Using SIESTA at the WC level, we calculated the Fermi velocity and density of states near the Fermi level of 6 crystals that contain boron. The table summarizes the results. All structures had been relaxed with PBE prior to these calculations. Unlike the other columns, the mean atomic mass comes directly from the formula, not from the calculations.

| crystal | mean atomic mass (u) | mean Fermi velocity (×10⁵ m/s) | DOS within 0.2 eV of the Fermi level (states/eV per atom) |
|---|---|---|---|
| VGe2B (R3m) | 51.8 | 3.129 | 0.731 |
| CrB (Cmcm) | 31.4 | 3.351 | 0.682 |
| FeNiB2 (Amm2) | 34.0 | 3.457 | 0.387 |
| ZrNbSiB (R3m) | 55.8 | 3.786 | 0.384 |
| VB (Cmcm) | 30.9 | 3.904 | 0.305 |
| AlBSbAs (R3m) | 58.6 | 3.929 | 0.190 |

The highest Fermi velocity belongs to AlBSbAs (3.929 ×10⁵ m/s), the lowest to VGe2B (3.129 ×10⁵ m/s). Each step up in Fermi velocity is a step down in density of states near the Fermi level, so the two orders are exact reverses.